We calculated the formation energies of 17 crystals that contain sulfur with RPA@r2SCAN, using VASP. The results are collected in the table. Before these calculations, all structures were relaxed with HSE06. The mean atomic mass is given by the formula of each crystal and was not computed.

| crystal | mean atomic mass (u) | formation energy (eV/atom) |
|---|---|---|
| MgS (rock salt) | 28 | -1.83 |
| MgS (NiAs type) | 28 | -1.80 |
| MgS (wurtzite) | 28 | -1.79 |
| MgS (zinc blende) | 28 | -1.78 |
| BaS2 (Immm) | 67 | -1.75 |
| ScCuS2 (R-3m) | 43 | -1.49 |
| ScAgS2 (P3m1) | 54 | -1.47 |
| ScAgSeS (R3m) | 66 | -1.34 |
| MgCdS2 (P3m1) | 50 | -1.32 |
| CaCu2S2 (P-3m1) | 46 | -1.18 |
| MgPb2S3 (P-3m1) | 89 | -1.02 |
| ScCdPS (R3m) | 55 | -1.00 |
| AlCdPS (R3m) | 51 | -0.84 |
| AlAuS2 (P3m1) | 72 | -0.79 |
| AlGaAg2S4 (P3m1) | 55 | -0.77 |
| HgPbS2 (P-4m2) | 118 | -0.28 |
| AgAsSeS (R3m) | 73 | -0.09 |

- If one sorts the crystals by formation energy, the mean atomic mass mostly increases along with it: a higher formation energy tends to come with a higher mean atomic mass.
- The tendency does not hold for CaCu2S2 and BaS2. With -1.18 eV/atom against -1.75 eV/atom, CaCu2S2 has the higher formation energy, but with 46 u against 67 u, its mean atomic mass is lower.
- Likewise, AlCdPS does not follow the tendency when set beside ScAgSeS. Although AlCdPS has a higher formation energy than ScAgSeS (-0.84 eV/atom and -1.34 eV/atom), its mean atomic mass is lower, at 51 u against 66 u for ScAgSeS.
- If we separate the 6 crystals that contain magnesium from the rest, their mean formation energy is -1.59 eV/atom, against -1.00 eV/atom for the rest.